The table lists the elastic constant C13 and elastic constant C11 of 10 crystals of space group I4mm, calculated with PET-OMat-S in UPET. Unlike the other columns, the mean atomic mass follows directly from the formula.

```
crystal    C13 (GPa)  mean atomic mass (u)  C11 (GPa)
PdWSi          186.0                 106.1        176
CoCuPt         147.9                 105.9        321
GaNiSn          28.0                  82.4         72
Fe2NiRu2       114.6                  74.5        276
Al3RuW         149.9                  73.2        174
Co3Ni2Pd2      151.3                  72.4        313
LaZnNi2Si       84.5                  70.0        156
MgRhGe3         62.9                  69.0         89
HfNbCrN3       139.2                  60.9        404
NiRuSi3        107.8                  48.8        142
```

Of the crystals listed, HfNbCrN3 has the highest elastic constant C11 (404 GPa) and GaNiSn the lowest elastic constant C11 (72 GPa). The elastic constant C13 and the elastic constant C11 generally rise together across the table. PdWSi and HfNbCrN3 run against this tendency: PdWSi has the higher elastic constant C13 (186.0 GPa against 139.2 GPa), yet its elastic constant C11 is lower (176 GPa against 404 GPa). The elastic constant C13 of CoCuPt (147.9 GPa) is close to that of Al3RuW (149.9 GPa), whereas the elastic constant C11 differs markedly, at 321 GPa and 174 GPa.